For 9 crystals of space group Cm we calculated the density and volume per atom with PET-OMat-S+D3(BJ), running UPET, and the results are summarised below. The mean atomic mass is not a calculated result but follows from the formula.

| crystal | density (g/cm³) | volume per atom (Å³) | mean atomic mass (u) |
|---|---|---|---|
| AlIn4Sb2P3 | 4.95 | 27.6 | 82.27 |
| GaSb2AsP2 | 4.66 | 26.7 | 75.02 |
| AlInSe2 | 4.92 | 25.3 | 74.94 |
| ScIn3N4 | 6.01 | 15.4 | 55.68 |
| GaIn5Te2Se4 | 5.54 | 30.3 | 101.24 |
| Ga2In2Sb3As | 5.56 | 30.2 | 101.16 |
| Ga3AlN4 | 5.40 | 11.2 | 36.52 |
| AlIn3Sb4 | 5.33 | 33.4 | 107.31 |
| Cd3HgTe4 | 6.25 | 34.8 | 131.03 |

The largest volume per atom belongs to Cd3HgTe4 (34.8 Å³), the smallest volume per atom to Ga3AlN4 (11.2 Å³). Sorted by mean atomic mass, the crystals fall in exactly the same order as when sorted by volume per atom.

Whether each of these crystals can actually be made is not something these calculations show. Some exist only on paper.